# Results for films with (110) faces that contain cobalt: mean nearest-neighbour distance and maximum atomic spin moment

This table collects calculated values of mean nearest-neighbour distance and maximum atomic spin moment for 14 films with (110) faces that contain cobalt. The calculations used PBE as implemented in SIESTA.

\begin{tabular}{lrrrr}
\hline
crystal & crystal structure & film & mean nearest-neighbour distance (Å) & max. spin moment of an atom (μB) \\
\hline
CoPt(110) & – & 11 Å, Pt at the surface & 2.6018 & 2.063 \\
AlCo3Pt2(110) & – & 11 Å, Al at the surface & 2.5949 & 1.820 \\
Co3PdPt2(110) & – & 11 Å, Pd at the surface & 2.5756 & 2.103 \\
Co3Pt2Si(110) & – & 11 Å, Si at the surface & 2.5454 & 1.840 \\
AlCoPtIr(110) & – & 8 Å, Pt at the surface & 2.5135 & 1.423 \\
AlCo2Ru(110) & – & 8 Å, Ru at the surface & 2.4512 & 1.361 \\
Hf2Fe3Co5(110) & – & 10 Å, Hf at the surface & 2.4363 & 2.853 \\
FeCo(110) & – & 10 Å, Fe at the surface & 2.4248 & 2.946 \\
Ga2Fe3Co5(110) & – & 10 Å, Ga at the surface & 2.4199 & 2.820 \\
Fe2CoNi(110) & P4/mmm & 6.1 Å & 2.4140 & 3.017 \\
Hf2FeCoSi2(110) & – & 8 Å, Fe at the surface & 2.4042 & 1.276 \\
Hf2CoNiSi2(110) & – & 8 Å, Ni at the surface & 2.4009 & 0.003 \\
HfCoSi(110) & – & 8 Å, Co at the surface & 2.3848 & 0.000 \\
Co(110) & fcc & 7.5 Å & 2.3722 & 1.855 \\
\hline
\end{tabular}

No clear trend links the maximum atomic spin moment to the mean nearest-neighbour distance here. The 4 crystals that contain silicon have a mean maximum atomic spin moment of 0.780 μB. The others average 2.226 μB. Among these crystals, Fe2CoNi(110) reaches the largest maximum atomic spin moment. The crystal with the smallest maximum atomic spin moment is HfCoSi(110). The mean nearest-neighbour distance hardly separates Hf2FeCoSi2(110) (2.4042 Å) from Hf2CoNiSi2(110) (2.4009 Å). The maximum atomic spin moment does, with 1.276 μB against 0.003 μB.